This table gives work function and density of states near the Fermi level for 21 films with (100) faces. Calculations done in GPAW 26.7.0 at the r2SCAN level. Structures were relaxed beforehand with a different method, PBEsol.

```
crystal            crystal structure                     film  work function (eV)  DOS within 0.2 eV of the Fermi level (states/eV per atom)
MoAs2(100)                      C2/m                    7.9 Å                 4.6                                                      0.611
TaWSi4(100)                     C2/m                    8.0 Å                 4.3                                                      0.499
MoGe2(100)                      Pnma                    9.5 Å                 4.9                                                      0.524
Cu3Se2(100)                  P-42_1m                    9.4 Å                 5.7                                                      0.677
WMoSi4(100)                     Cmmm                    4.5 Å                 4.2                                                      0.603
Al3Cu2Ir(100)                   Cmmm                    4.2 Å                 4.7                                                      0.335
K2Au3(100)                      Immm                    7.3 Å                 3.1                                                      0.318
TiCd(100)                     P4/nmm                   10.0 Å                 3.6                                                      0.895
ZrHfN2(100)                     Pmmn                    4.7 Å                 3.8                                                      0.568
CoNiSi4(100)                    C2/m                   12.3 Å                 5.0                                                      0.237
Ti2SiGe(100)                    C2/m                    8.7 Å                 3.7                                                      0.661
ZrTiSi2(100)                  Pmn2_1                    7.4 Å                 3.7                                                      0.536
TiSiGe(100)                     Fdd2                    3.7 Å                 3.9                                                      0.534
HfNi2Si2(100)                 I4/mmm                    3.7 Å                 4.5                                                      0.520
WSiGe(100)                      Ibam                    4.0 Å                 4.9                                                      0.656
LuNi2B2C(100)                 I4/mmm                    5.1 Å                 4.3                                                      0.496
Ta2Se(100)                    P4/nmm                    8.4 Å                 4.1                                                      0.920
BaMg2Ge2(100)                      –   9 Å, Mg at the surface                 3.1                                                      0.286
Ba5Mg3In2Ge5(100)                  –  12 Å, In at the surface                 3.2                                                      0.365
MoP2(100)                       C2/m                    3.7 Å                 4.7                                                      0.620
AgIrGe2(100)                  Pmn2_1                    3.7 Å                 5.0                                                      0.601
```

In this table, density of states near the Fermi level does not track work function in any visible way. Ta2Se(100) has the highest density of states near the Fermi level in the table, 0.920 states/eV per atom. CoNiSi4(100) has the lowest, 0.237 states/eV per atom.